This screening covered 17 films with (110) faces that contain copper. Their maximum atomic spin moment and work function were computed with PBEsol in VASP and are collected in the table.

| crystal | crystal structure | film | max. spin moment of an atom (μB) | work function (eV) |
|---|---|---|---|---|
| FeCu(110) | P4/mmm | 5.2 Å | 2.90 | 4.6 |
| CoCuPt2(110) | Pmmm | 4.3 Å | 2.04 | 5.4 |
| Co4CuPd(110) | – | 7 Å, Cu at the surface | 1.85 | 4.7 |
| Co2CuPt(110) | Pmmm | 8.4 Å | 1.81 | 5.3 |
| AlCoCuIr(110) | – | 8 Å, Co at the surface | 1.73 | 5.0 |
| Co5Cu2(110) | – | 9 Å, Cu at the surface | 1.62 | 4.7 |
| CoCu3(110) | Pmmm | 6.1 Å | 1.52 | 4.9 |
| V3CuRu2(110) | – | 13 Å, Cu at the surface | 1.22 | 4.5 |
| Ti5Al3Cu2(110) | – | 10 Å, Cu at the surface | 0.89 | 3.6 |
| AlCoCuW(110) | P4mm | 3.9 Å | 0.87 | 4.5 |
| NiCuPd2(110) | – | 8 Å, Cu at the surface | 0.75 | 5.0 |
| TiCu2Au(110) | P4/mmm | 6.7 Å | 0.56 | 4.5 |
| NiCu(110) | C2/m | 7.1 Å | 0.51 | 4.5 |
| Zn2CuPbO4(110) | – | 8 Å, Pb at the surface | 0.48 | 4.5 |
| Mg3CuO4(110) | – | 12 Å, Cu at the surface | 0.35 | 6.0 |
| Ni2Cu5(110) | – | 9 Å, Ni at the surface | 0.31 | 4.7 |
| NiCuO4(110) | Imma | 4.0 Å | 0.28 | 6.8 |

No clear relation between maximum atomic spin moment and work function shows up in this table. NiCuO4(110) and FeCu(110) mark the lower and upper limits of the maximum atomic spin moment, with 0.28 μB and 2.90 μB respectively.